# Summary of maximum lasting d-shell moment and band gap in crystals that contain zinc

Using w2dynamics with PBEsol+DMFT, we computed the maximum lasting d-shell moment and band gap of 6 crystals that contain zinc. The table summarizes the results. The structures had been relaxed beforehand with r2SCAN. The calculations assume a paramagnet at 600 K.

| crystal | structure | max. lasting moment of a d shell (μB) | band gap (eV) |
|---|---|---|---|
| V2Zn5Al | C222 | 2.73 | 0.00 |
| V2Zn5In | C222 | 3.13 | 0.00 |
| V2Zn5Pt | C222 | 2.31 | 0.00 |
| TiZnCu2Se2S2 | C2 | 0.04 | 0.53 |
| VZn2N3 | Cmc2_1 | 0.01 | 1.66 |
| ZnCuO2 | P3m1 | 0.95 | 2.81 |

Across the table, band gap and maximum lasting d-shell moment mostly move in opposite directions, a larger band gap usually meaning a smaller maximum lasting d-shell moment. ZnCuO2 runs against this trend: its band gap is larger than that of TiZnCu2Se2S2 (2.81 eV against 0.53 eV), yet its maximum lasting d-shell moment, at 0.95 μB, is larger than the 0.04 μB of TiZnCu2Se2S2.